## Computed band gap and formation energy for crystals of space group Immm that contain chlorine

The table below lists the band gap and formation energy of 12 crystals of space group Immm that contain chlorine. I calculated all values with PBE in VASP.

| crystal | band gap (eV) | formation energy (eV/atom) |
|---|---|---|
| K4Pb2P2BrCl | 0.000 | -0.605 |
| Na3BrCl2 | 4.428 | -1.766 |
| Cu4AgCl5 | 0.000 | -0.267 |
| Rb4AgCl5 | 2.771 | -1.631 |
| Cs2CdClF3 | 3.554 | -2.241 |
| Au3BrCl2 | 0.000 | 0.144 |
| Ag3BrCl2 | 0.803 | -0.424 |
| Na4AgCl5 | 2.684 | -1.556 |
| Cs3BrCl2 | 4.446 | -1.955 |
| K3BrCl2 | 4.622 | -1.927 |
| Li4AgCl5 | 2.796 | -1.548 |
| K4AgCl5 | 2.886 | -1.653 |

The band gap and the formation energy tend to move in opposite directions: where the band gap is larger, the formation energy is mostly lower. One counterexample is K3BrCl2 compared with Cs2CdClF3. Its band gap is larger (4.622 eV versus 3.554 eV), while its formation energy is higher (-1.927 eV/atom versus -2.241 eV/atom). In this table Au3BrCl2 has the highest formation energy, 0.144 eV/atom, and Cs2CdClF3 the lowest, -2.241 eV/atom. I find no steady trend in the formation energy as one element is replaced by the next heavier one in its group: Li4AgCl5 -1.548 eV/atom, Na4AgCl5 -1.556 eV/atom, K4AgCl5 -1.653 eV/atom, Rb4AgCl5 -1.631 eV/atom.

PBE usually underestimates band gaps compared with measurement.